Band gaps of crystals that contain sulfur

Calculations with HSE06+D3(BJ) in the unnamed plane-wave code give the band gaps of the 10 crystals that contain sulfur shown in the table. Structures had previously been relaxed with PBE+D3(BJ). The mean atomic mass is not a calculated result but follows from the chemical formula.

```
crystal,structure,band gap (eV),mean atomic mass (u)
As4SeS5,Cm,1.29,53.90
WMoSe2S2,P3m1,1.21,83.64
As2SeS2,Cm,1.22,58.59
MoSeS,P6_3mc,1.18,68.99
WTeS,Pm,1.15,114.50
As2S3,C2/m,1.37,49.20
BiSbS2I2,Pmn2_1,2.30,108.11
SnSeS,P3m1,1.48,76.58
WSeS,P6_3mc,1.29,98.29
W3Se2S4,Cm,1.36,93.08
```

WTeS has the smallest band gap (1.15 eV), and BiSbS2I2 the largest (2.30 eV). Across the table, mean atomic mass does not follow band gap in any evident way. The band gap of As2S3 (1.37 eV) is close to that of W3Se2S4 (1.36 eV), while the mean atomic mass is 49.20 u and 93.08 u respectively.